This report covers 8 crystals that contain magnesium. Their effective hole mass, density and effective electron mass were obtained from r2SCAN calculations carried out in VASP 6.6.1 and are given in the following table.

| crystal | structure | hole mass (mₑ) | density (g/cm³) | electron mass (mₑ) |
|---|---|---|---|---|
| MgZn2HgTe4 | P-4m2 | 0.24 | 5.711 | 0.105 |
| MgCd4HgSe6 | Cm | 0.29 | 5.559 | 0.100 |
| Mg2SiPbP4 | I-4 | 0.35 | 3.604 | 0.359 |
| Mg3Zn2CdS6 | Pm | 0.63 | 3.198 | 0.226 |
| MgZnO2 | P4/mmm | 0.76 | 5.305 | 0.264 |
| Li4Mg2Sn2SeS7 | P1 | 0.91 | 2.823 | 0.472 |
| Cs3Mg3Br5Cl4 | P-1 | 1.37 | 3.716 | 0.406 |
| Mg3ZnSi2O8 | R-3m | 1.40 | 4.061 | 0.374 |

Crystals with a higher density tend to have a smaller effective electron mass, although the relation is not strict. One departure from the trend concerns Mg3ZnSi2O8 and Mg3Zn2CdS6. With a density of 4.061 g/cm³, Mg3ZnSi2O8 lies above Mg3Zn2CdS6 at 3.198 g/cm³, but its effective electron mass, 0.374 mₑ, is larger than that of Mg3Zn2CdS6, 0.226 mₑ.